Values of surface energy and band gap were calculated for 9 films with (11-20) faces using LDA in VASP and are tabulated here.

| crystal | crystal structure | film | surface energy (J/m²) | band gap (eV) |
|---|---|---|---|---|
| CsICl2(11-20) | R-3m | 12.0 Å | 0.1 | 2.08 |
| MgZnO2(11-20) | R3m | 8.0 Å | 1.4 | 1.85 |
| Al2Ga2As3P(11-20) | R3m | 3.9 Å | 0.7 | 1.71 |
| Hg2TeS(11-20) | R3m | 4.3 Å | 0.2 | 1.23 |
| CdPbTe2(11-20) | R-3m | 8.7 Å | 0.4 | 0.37 |
| VBC(11-20) | P-6m2 | 6.9 Å | 2.2 | 0.00 |
| NbN(11-20) | WC type | 5.8 Å | 3.3 | 0.00 |
| MnBi(11-20) | NiAs type | 4.1 Å | 0.8 | 0.00 |
| LaCo2Ge(11-20) | R-3m | 4.0 Å | 1.7 | 0.00 |

There is an inverse tendency: where the surface energy is higher, the band gap is usually smaller. The tendency does not hold for MgZnO2(11-20) and CdPbTe2(11-20). Although MgZnO2(11-20) has a higher surface energy (1.4 J/m² against 0.4 J/m²), its band gap is larger (1.85 eV against 0.37 eV). Of the crystals in the table, NbN(11-20) has the highest surface energy, at 3.3 J/m², and CsICl2(11-20) has the lowest surface energy, at 0.1 J/m².